## Computed band gap, maximum zone-centre phonon frequency without LO shift, mean nearest-neighbour distance and density of selected crystals that contain aluminium

This table gives band gap, maximum zone-centre phonon frequency without LO shift, mean nearest-neighbour distance and density for 7 crystals that contain aluminium. None of these values are measured. They come from LDA calculations carried out in ABINIT 10.8.3. One should expect band gaps from LDA to be smaller than measured band gaps.

| crystal | band gap (eV) | max. phonon at Γ, no LO shift (cm⁻¹) | mean nearest-neighbour distance (Å) | density (g/cm³) |
|---|---|---|---|---|
| NbAlO4 (Cmmm) | 1.402 | 841.5 | 1.92 | 5.1 |
| ScAl2N3 (I-4m2) | 2.356 | 763.4 | 1.92 | 3.4 |
| Al2BAsP2 (I-4m2) | 0.531 | 636.3 | 2.21 | 3.2 |
| AlP (wurtzite) | 1.788 | 439.8 | 2.35 | 2.4 |
| LiAl2Pt (Heusler) | 0.000 | 431.7 | 2.59 | 7.9 |
| Al3As2P (I-4m2) | 1.313 | 429.7 | 2.40 | 3.4 |
| Al3SbAs2 (I-4m2) | 1.075 | 370.8 | 2.48 | 4.0 |

Crystals with a larger mean nearest-neighbour distance mostly have a lower maximum zone-centre phonon frequency without LO shift, though this is a tendency and not a strict rule. LiAl2Pt and Al3As2P go against this trend. LiAl2Pt has the larger mean nearest-neighbour distance of the two (2.59 Å against 2.40 Å), yet its maximum zone-centre phonon frequency without LO shift (431.7 cm⁻¹) is higher than that of Al3As2P (429.7 cm⁻¹). The maximum zone-centre phonon frequency without LO shift is highest for NbAlO4 (841.5 cm⁻¹) and lowest for Al3SbAs2 (370.8 cm⁻¹).